For 7 crystals of the CsCl type, the following table gives the shear modulus, phonon-limited resistivity at 300 K, electron mean free path at 300 K and electron–phonon coupling constant. These values come from calculations with r2SCAN, carried out in the unnamed plane-wave code.

```
crystal,shear modulus (GPa),resistivity from phonons at 300 K (μΩ cm),electron mean free path at 300 K (nm),electron–phonon coupling λ
MgAg,31.1,4,25.9,0.235
MgSc,33.2,22,5.4,0.314
LiLu,22.2,21,6.8,0.297
GaNi,49.5,10,9.2,0.475
GaRu,104.4,11,5.9,0.507
ZnCu,41.2,4,18.5,0.299
LuAg,36.2,14,8.7,0.313
```

On the whole, the shear modulus and the electron–phonon coupling constant rise together: where the shear modulus is higher, the electron–phonon coupling constant is mostly larger too, with some exceptions. ZnCu and MgSc run against this tendency. ZnCu has the higher shear modulus (41.2 GPa against 33.2 GPa), while its electron–phonon coupling constant of 0.299 is smaller than the 0.314 of MgSc. GaRu stands out with a shear modulus of 104.4 GPa, the highest in the table, while the shear modulus of LiLu, at 22.2 GPa, is the lowest.